On the effective electron mass and band gap of crystals that contain aluminium

We calculated the effective electron mass and band gap of 15 crystals that contain aluminium with optB88-vdW, running SIESTA, and the values are set out in the table below. Relaxation of the crystal structures had been carried out earlier, with PBEsol. No calculation was needed for the mean atomic mass, which was obtained from the formula of each crystal.

```
crystal      structure  electron mass (mₑ)  band gap (eV)  mean atomic mass (u)
Al2GaN3           P3m1               0.291          3.137                    28
Y2ScAl2GaN6         C2               0.380          1.097                    36
AlGa2InO6           Cm               0.245          1.957                    38
AlInO3            C2/m               0.261          2.155                    38
AlInO3             R3c               0.294          2.550                    38
La2YAl3O9         Cmmm               0.532          3.314                    39
AlGaIn2O6        P-6m2               0.236          1.824                    42
AlGaIn2O6           R3               0.234          2.234                    42
MgAlIn3CdO8        R3m               0.229          1.695                    45
Al4As3P            R3m               0.328          1.517                    45
AlGa3In2N6        P31m               0.148          1.399                    46
AlInS3            C2/m               0.161          1.057                    48
AlGaAsP             Pm               0.307          1.312                    51
AlIn4N5           R-3m               0.127          0.703                    56
Al6InSb5As2       Imm2               0.113          0.859                    74
```

As a tendency, the mean atomic mass decreased across the table as the band gap increased. One exception was AlGaIn2O6 (R3): its band gap was larger than that of Y2ScAl2GaN6 (2.234 eV against 1.097 eV), yet its mean atomic mass, 42 u, was higher than the 36 u of Y2ScAl2GaN6. The band gap ranged from 0.703 eV for AlIn4N5 to 3.314 eV for La2YAl3O9. Splitting the table into the 7 crystals that contain oxygen and the rest gave mean values of the band gap of 2.247 eV and 1.385 eV, respectively.